The table below lists the minimum direct gap and electron affinity of 14 films with (11-20) faces, calculated with PBE+D3(BJ) in CP2K 2026.2. The structures used here come from an earlier relaxation with PBEsol, not with the method of the present calculations.

```
crystal             crystal structure   film  minimum direct gap (eV)  electron affinity (eV)
La2SeO2(11-20)                  P-3m1  4.0 Å                      2.7                   1.911
Hg2TeSe(11-20)                   P3m1  4.5 Å                      1.8                   3.382
Ga4InSbAs4(11-20)                 R3m  4.1 Å                      1.7                   3.526
In2SbAs(11-20)                    R3m  4.5 Å                      1.5                   3.548
In5Sb2As3(11-20)                  R3m  8.9 Å                      0.8                   3.941
CdZnS2(11-20)                     R3m  7.9 Å                      2.1                   3.982
MgZn3O4(11-20)                    R3m  6.4 Å                      1.7                   4.070
GaIn2N3(11-20)                   P3m1  3.4 Å                      1.5                   4.132
ZnSiP2(11-20)                    P3m1  3.7 Å                      1.9                   4.236
CuAgBr2(11-20)                    R3m  8.1 Å                      1.0                   4.265
Hg2SeS(11-20)                    P3m1  6.4 Å                      1.3                   4.335
In2AsN(11-20)                    P3m1  7.7 Å                      0.5                   4.490
Al2In3Sb4As(11-20)                R3m  6.7 Å                      0.4                   4.555
ZnGaTlO4(11-20)                   R3m  6.8 Å                      0.7                   5.408
```

With 2.7 eV, the minimum direct gap of La2SeO2(11-20) is the largest in this table. The minimum direct gap of Al2In3Sb4As(11-20), 0.4 eV, is the smallest. Crystals with a larger minimum direct gap tend to have a smaller electron affinity.

Not every pair fits. Take ZnSiP2(11-20) (minimum direct gap 1.9 eV, electron affinity 4.236 eV) and In2SbAs(11-20) (minimum direct gap 1.5 eV, electron affinity 3.548 eV): ZnSiP2(11-20) has the larger minimum direct gap, yet its electron affinity is larger. The tendency is broken once more by CdZnS2(11-20) and Ga4InSbAs4(11-20). Although the minimum direct gap of CdZnS2(11-20) is larger (2.1 eV against 1.7 eV), the electron affinity of CdZnS2(11-20) is larger, with 3.982 eV against 3.526 eV. The 3 crystals that contain selenium have a mean minimum direct gap of 1.9 eV, the others one of 1.3 eV.